Calculations with PBE, carried out in the unnamed plane-wave code, provide the mean nearest-neighbour distance and density of states at the Fermi level of the 7 crystals that contain titanium listed in the table below.

```json
[
  {"crystal": "Ba2TiRuO6", "structure": "P4/mmm", "mean nearest-neighbour distance (Å)": 2.165, "DOS at the Fermi level (states/eV per atom)": 0.4},
  {"crystal": "ScTiIn2O6", "structure": "I4/m", "mean nearest-neighbour distance (Å)": 2.046, "DOS at the Fermi level (states/eV per atom)": 0.2},
  {"crystal": "ScTiBi2O6", "structure": "I4/m", "mean nearest-neighbour distance (Å)": 2.103, "DOS at the Fermi level (states/eV per atom)": 0.3},
  {"crystal": "Zr3TiAl3Ga", "structure": "Pm", "mean nearest-neighbour distance (Å)": 2.896, "DOS at the Fermi level (states/eV per atom)": 0.8},
  {"crystal": "TiSi2", "structure": "Immm", "mean nearest-neighbour distance (Å)": 2.644, "DOS at the Fermi level (states/eV per atom)": 0.5},
  {"crystal": "TiNb", "structure": "Cmmm", "mean nearest-neighbour distance (Å)": 2.836, "DOS at the Fermi level (states/eV per atom)": 1.8},
  {"crystal": "Ti2O3", "structure": "R-3c", "mean nearest-neighbour distance (Å)": 2.021, "DOS at the Fermi level (states/eV per atom)": 0.4}
]
```

The mean nearest-neighbour distance ranges from 2.021 Å for Ti2O3 to 2.896 Å for Zr3TiAl3Ga. In most cases, a larger mean nearest-neighbour distance is accompanied by a higher density of states at the Fermi level. The tendency does not hold for ScTiBi2O6 and Ti2O3. The mean nearest-neighbour distance is 2.103 Å for ScTiBi2O6 and 2.021 Å for Ti2O3, but the density of states at the Fermi level of ScTiBi2O6, 0.3 states/eV per atom, is lower than the 0.4 states/eV per atom of Ti2O3.